The table below lists the calculated formation energy and volume per atom of 12 crystals of four elements, obtained with PBE+U in VASP. The mean atomic mass in the table requires no calculation, since it follows from the formula.

```
crystal      structure  formation energy (eV/atom)  mean atomic mass (u)  volume per atom (Å³)
Mn2Cu3PdO6          C2                       -1.24                    42                  11.8
LiMnNi4O8        I-4m2                       -1.29                    30                  10.2
InFeCo2O5     P6_3/mmc                       -1.59                    41                  12.4
Mn4Co3PbO12        R-3                       -1.61                    40                  10.3
Co3As4O6F6       I-43m                       -1.94                    36                  14.2
Li2NiW2O8          P-1                       -2.17                    44                  10.8
FeNiAgF6        P4_2nm                       -2.20                    37                  13.4
MnGaBO4           Ccc2                       -2.41                    28                  12.7
CsMnP3O9         P-6c2                       -2.65                    30                  15.7
SrVCuF7             C2                       -3.08                    34                  13.3
CaTb2FeO5       I4/mcm                       -3.09                    55                  13.3
Rb2NaVF6        I4/mmm                       -3.19                    36                  16.1
```

In this set the formation energy and the volume per atom pull in opposite directions: where the formation energy is higher, the volume per atom is mostly smaller. Not every crystal follows this pattern. Compare Co3As4O6F6 and MnGaBO4, whose formation energy values are -1.94 eV/atom and -2.41 eV/atom, respectively. Although the formation energy of Co3As4O6F6 is higher, its volume per atom (14.2 Å³) is larger than that of MnGaBO4 (12.7 Å³).

We see a further exception when comparing Mn2Cu3PdO6 with Mn4Co3PbO12. The formation energy is higher for Mn2Cu3PdO6 than for Mn4Co3PbO12 (-1.24 eV/atom and -1.61 eV/atom), whereas the volume per atom of Mn2Cu3PdO6, 11.8 Å³, is larger than the 10.3 Å³ of Mn4Co3PbO12. The highest formation energy in the table belongs to Mn2Cu3PdO6 (-1.24 eV/atom), and the lowest to Rb2NaVF6 (-3.19 eV/atom). On average, the formation energy comes to -2.00 eV/atom for the 9 crystals that contain oxygen and to -2.82 eV/atom for the others.